## Calculated density of states near the Fermi level, surface energy, work function and mean nearest-neighbour distance for films with (110) faces

Listed here are 11 films with (110) faces together with their density of states near the Fermi level, surface energy, work function and mean nearest-neighbour distance. The values come from PBE calculations run in the unnamed plane-wave code.

| crystal | crystal structure | film | DOS within 0.2 eV of the Fermi level (states/eV per atom) | surface energy (J/m²) | work function (eV) | mean nearest-neighbour distance (Å) |
|---|---|---|---|---|---|---|
| LiAl(110) | Fd-3m | 20.2 Å | 0.18 | 0.7 | 4.03 | 2.7328 |
| W(110) | bcc | 13.5 Å | 0.63 | 3.3 | 4.78 | 2.7106 |
| Mo(110) | bcc | 11.2 Å | 0.83 | 2.9 | 4.49 | 2.6608 |
| FeCoPd2(110) | Pmmm | 8.8 Å | 0.94 | 1.6 | 4.83 | 2.5423 |
| AgSe(110) | zinc blende | 10.5 Å | 0.93 | 0.2 | 5.79 | 2.5422 |
| TiVSi2Ge2(110) | F222 | 6.3 Å | 0.63 | 1.5 | 4.58 | 2.4526 |
| NiMoSi(110) | half-Heusler | 5.9 Å | 0.80 | 1.7 | 4.74 | 2.3768 |
| Ni2Si(110) | antifluorite | 16.9 Å | 0.57 | 1.5 | 4.83 | 2.2833 |
| Hf3TiC2N2(110) | P4mm | 9.1 Å | 0.20 | 1.4 | 3.01 | 2.1591 |
| NbN(110) | zinc blende | 16.8 Å | 0.47 | 0.3 | 4.09 | 2.0167 |
| Fe3CoB2(110) | Fmm2 | 3.6 Å | 0.88 | 2.6 | 4.24 | 1.9905 |

The work function is largest for AgSe(110) and smallest for Hf3TiC2N2(110), with values of 5.79 eV and 3.01 eV. As a rule, the density of states near the Fermi level is higher where the work function is larger, though the trend is not strict. The trend does not hold for Ni2Si(110) and Fe3CoB2(110). Although Ni2Si(110) has a larger work function (4.83 eV versus 4.24 eV), its density of states near the Fermi level is lower, at 0.57 states/eV per atom compared with 0.88 states/eV per atom. The crystals W(110) and FeCoPd2(110) have nearly the same work function (4.78 eV and 4.83 eV), but clearly different values of the density of states near the Fermi level: 0.63 states/eV per atom and 0.94 states/eV per atom.